The following table gives calculated values for the band gap and effective electron mass of 6 crystals of four elements. The calculations were carried out in VASP 6.6.1 with optB88-vdW. Before these calculations were made, the structures were relaxed with rev-vdW-DF2.

| crystal | structure | band gap (eV) | electron mass (mₑ) |
|---|---|---|---|
| GePbI2Cl2 | R-3m | 1.2 | 0.607 |
| GeBi3SbTe7 | P3m1 | 0.3 | 0.113 |
| HfSnSeS3 | P3m1 | 0.5 | 0.438 |
| GePbI2Br2 | R-3m | 1.3 | 0.446 |
| CdSnP2S6 | R-3 | 1.4 | 0.491 |
| GeBi3SbS7 | P3m1 | 0.6 | 0.232 |

Broadly speaking, the band gap increases with the effective electron mass in this set, so that a larger effective electron mass generally means a larger band gap. The trend does not hold for GePbI2Cl2 and GePbI2Br2. Although the effective electron mass of GePbI2Cl2 is larger (0.607 mₑ compared with 0.446 mₑ), its band gap of 1.2 eV is smaller than the 1.3 eV of GePbI2Br2. A similar effective electron mass does not imply a similar band gap, as HfSnSeS3 (0.438 mₑ, 0.5 eV) and GePbI2Br2 (0.446 mₑ, 1.3 eV) show.